For 8 crystals of space group P4mm, the formation energy and effective electron mass were calculated with PBEsol using Quantum ESPRESSO 7.5, and the results are collected in the following table.

| crystal | formation energy (eV/atom) | electron mass (mₑ) |
|---|---|---|
| ZrTiPb2O6 | −2.4769 | 0.841 |
| Cs2LiAgCl4 | −1.6129 | 0.386 |
| PbZrO3 | −2.5460 | 0.329 |
| WTeO6 | −1.4309 | 0.307 |
| CsNa2CuS2 | −0.5373 | 0.209 |
| Na2Mg2CS | −0.2211 | 0.174 |
| KNaMg2As2 | −0.6414 | 0.125 |
| Mg2Ag2CS | 0.1358 | 0.120 |

Sorting the crystals by formation energy reveals a general tendency for the effective electron mass to be smaller where the formation energy is higher. Comparing ZrTiPb2O6 with PbZrO3 shows a departure from the tendency: ZrTiPb2O6 has the higher formation energy (−2.4769 eV/atom versus −2.5460 eV/atom) but the larger effective electron mass (0.841 mₑ versus 0.329 mₑ).